# Volume per atom and Fermi velocity of selected crystals that contain silicon

The table lists the volume per atom and Fermi velocity of 10 crystals that contain silicon, calculated with SCAN in GPAW. The mean atomic mass is fixed by the formula and is not an output of the calculations.

| crystal | structure | volume per atom (Å³) | mean Fermi velocity (×10⁵ m/s) | mean atomic mass (u) |
|---|---|---|---|---|
| CoNiSiGe | Pmm2 | 11.72 | 3.24 | 55 |
| CoSi2 | fluorite | 12.49 | 7.98 | 38 |
| NiSi2 | fluorite | 12.99 | 6.65 | 38 |
| RuSi2 | fluorite | 14.83 | 5.97 | 52 |
| TaSi | I-4m2 | 16.43 | 6.86 | 105 |
| SiGe | I-4m2 | 16.73 | 13.87 | 50 |
| GaSi | I-4m2 | 16.75 | 12.15 | 49 |
| SiGe | NiAs type | 17.73 | 11.62 | 50 |
| SiPb | I-4m2 | 23.72 | 12.36 | 118 |
| SiPb2 | fluorite | 28.75 | 8.03 | 147 |

Where the volume per atom is larger, the Fermi velocity is mostly higher too. SiPb2 and SiGe (I-4m2) go against this: SiPb2 has the larger volume per atom (28.75 Å³ against 16.73 Å³), yet its Fermi velocity is lower (8.03 ×10⁵ m/s against 13.87 ×10⁵ m/s). The tendency also fails for RuSi2 and CoSi2. Although RuSi2 has the larger volume per atom of the two (14.83 Å³, against 12.49 Å³ for CoSi2), its Fermi velocity is lower: 5.97 ×10⁵ m/s as opposed to 7.98 ×10⁵ m/s. TaSi and GaSi have nearly the same volume per atom (16.43 Å³ and 16.75 Å³) but clearly different Fermi velocities (6.86 ×10⁵ m/s and 12.15 ×10⁵ m/s).